Results for point defects in crystals that contain titanium: substitution energy and distance to the site's neighbours

For 13 point defects in crystals that contain titanium, the table gives the substitution energy and distance to the site's neighbours, all calculated in Quantum ESPRESSO at the PBEsol level.

| crystal | crystal structure | defect | substitution energy (eV) | mean distance to neighbours (Å) |
|---|---|---|---|---|
| TiTaSi2 | Immm | Hf-doped, cell of 32 atoms | 0.339 | 2.846 |
| Ti3Al | P6_3/mmc | Hf-doped, −2.25% biaxial strain in the (0001) plane, cell of 24 atoms | 0.408 | 2.845 |
| BaSrTi2O6 | Pmm2 | As-doped, cell of 30 atoms | 7.980 | 2.462 |
| Ti4C3 | R-3m | Hg-doped, cell of 28 atoms | 3.510 | 2.383 |
| ZrHfTiN3 | P3m1 | Bi-doped, cell of 24 atoms | 8.089 | 2.344 |
| Ti2CN | P4/mmm | Se-doped, cell of 32 atoms | 2.861 | 2.341 |
| ZrTi3N4 | Pm-3m | Pb-doped, cell of 32 atoms | 8.829 | 2.212 |
| HfTiSi2C4 | P3m1 | In-doped, cell of 32 atoms | 2.802 | 2.205 |
| ZrTiPb2O6 | P4mm | Sb-doped, cell of 30 atoms | 1.355 | 2.176 |
| TiN | rock salt | Sn-doped, cell of 32 atoms | 6.639 | 2.143 |
| Ba2HfTiO6 | Fm-3m | In-doped, cell of 40 atoms | 6.952 | 2.102 |
| KLaTi2O6 | Pmm2 | H-doped, cell of 40 atoms | 3.651 | 2.022 |
| Ba2TiTaO6 | P4/mmm | N-doped, cell of 30 atoms | 3.114 | 1.913 |

For this set, the substitution energy and the distance to the site's neighbours look largely unrelated. Among these, Hf-doped TiTaSi2 has the largest distance to the site's neighbours (2.846 Å) and N-doped Ba2TiTaO6 has the smallest distance to the site's neighbours (1.913 Å). The 5 crystals that contain oxygen have a mean distance to the site's neighbours of 2.135 Å, the others one of 2.415 Å. The defects are neutral, and their energies are for atoms exchanged with the pure elements.